The table below lists the gap between filled and empty levels, change in volume per atom and distance to the site's neighbours of 7 point defects in crystals that contain magnesium, calculated with r2SCAN in the unnamed code.

```
crystal	crystal structure	defect	gap between filled and empty levels (eV)	change in volume (%)	mean distance to neighbours (Å)
Mg2Zn2Hg3Te7	Cm	In-doped, cell of 28 atoms	0.00	2.8	2.8969
Mg2Cd2Te3Se	C2	5.56% Sb	0.45	0.0	2.8144
MgSe	wurtzite	4.17% S	3.37	-0.6	2.4769
MgGeN2	Pna2_1	In-doped, cell of 32 atoms	0.00	2.7	2.1078
Mg2Zn3O5	Imm2	In-doped, cell of 30 atoms	0.00	2.9	2.1020
MgO	wurtzite	4.17% N	1.46	0.4	2.0519
MgZn3O4	Cm	Mn-doped, cell of 48 atoms	0.74	0.5	2.0389
```

Crystals with a larger change in volume per atom tend to have a smaller gap between filled and empty levels. An exception is MgO with 4.17% N: its change in volume per atom (0.4 %) is larger than that of Mg2Cd2Te3Se with 5.56% Sb (0.0 %), yet its gap between filled and empty levels (1.46 eV) is larger than that of Mg2Cd2Te3Se with 5.56% Sb (0.45 eV). Separating the 3 crystals that contain zinc from the others gives mean values of the gap between filled and empty levels of 0.25 eV and 1.32 eV, respectively.